Below are 17 crystals that contain zinc. For each one, the table gives effective electron mass and band gap. The values come from PBE+D3 calculations in CP2K 2026.2. The structures used here come from an earlier relaxation with PBE.

```
crystal      structure  electron mass (mₑ)  band gap (eV)
Zn2Cd2Te3Se       Fmm2                0.06           0.61
Zn2Cd2TeSe3       Fmm2                0.06           0.58
Zn3CdSe4          Pmm2                0.08           0.85
Li2ZnCdP2          R3m                0.09           0.84
Zn5SeS4            R3m                0.15           1.46
ZnSnO3             R32                0.17           0.97
Mg2ZnCdO4         Imm2                0.21           0.62
Mg2ZnCdO4       I4/mmm                0.22           0.48
Cs2ZnSnBr6        I4/m                0.24           1.12
Cs2ZnPbBr6        I4/m                0.28           1.73
BaZnNF          P4/nmm                0.31           1.53
Cs2CaZnBr6       Fm-3m                0.31           2.38
Mg10ZnCdO12        P-1                0.31           2.91
Cs2SrZnBr6        I4/m                0.33           2.69
MgZnAl4O8        F-43m                0.35           4.29
Cs6ZnCdBr10      I-42m                0.46           3.27
ZnAgP2HO7          P-1                0.47           2.60
```

The mean effective electron mass is 0.09 mₑ for the 4 crystals that contain selenium, and 0.29 mₑ for the others. There is a tendency here. A larger band gap mostly means a larger effective electron mass. The tendency does not hold for Zn3CdSe4 and Mg2ZnCdO4 (I4/mmm). The band gap is 0.85 eV for Zn3CdSe4 and 0.48 eV for Mg2ZnCdO4 (I4/mmm). The effective electron mass is 0.08 mₑ for Zn3CdSe4 and 0.22 mₑ for Mg2ZnCdO4 (I4/mmm), so smaller for Zn3CdSe4.